What follows is a table of 13 sheets that contain tungsten, each given with its layer spacing, energy above the bulk and mean nearest-neighbour distance. None of these figures was measured: they come from calculations with SevenNet-l3i5+D3(BJ), carried out in SevenNet 0.13.0.

```
crystal,form,layer spacing (Å),energy above the bulk (J/m²),mean nearest-neighbour distance (Å)
WMoTeSe3,2 layers,6.44,0.64,2.57
W2Se3S,2 layers,6.37,0.53,2.48
WMoSe4,2 layers,6.34,0.58,2.54
WSe2,3 layers,6.33,0.59,2.54
W4Se7S,2 layers,6.28,0.59,2.50
WSeS,4 layers,6.23,0.54,2.45
WMo2Se2S4,2 layers,6.07,0.57,2.43
WMoS4,3 layers,6.05,0.56,2.40
W3MoSe2S6,2 layers,6.04,0.58,2.43
WS2,2 layers,6.00,0.56,2.41
WMo3S8,2 layers,5.99,0.56,2.40
WMo2S6,2 layers,5.98,0.57,2.40
V2WMoO10,2 layers,4.29,0.77,1.75
```

Read row by row, the table suggests that the layer spacing mostly follows the mean nearest-neighbour distance upward. One departure from the rule concerns WSe2 and W2Se3S. Although WSe2 has the larger mean nearest-neighbour distance (2.54 Å, compared with 2.48 Å), its layer spacing of 6.33 Å is smaller than the 6.37 Å of W2Se3S. The comparison of WS2 with WMoS4 yields a further exception. Here WS2 shows the larger mean nearest-neighbour distance, 2.41 Å against 2.40 Å for WMoS4, and still its layer spacing is smaller, namely 6.00 Å rather than 6.05 Å. Of all the entries, WMoTeSe3 shows the largest mean nearest-neighbour distance and V2WMoO10 the smallest: 2.57 Å against 1.75 Å.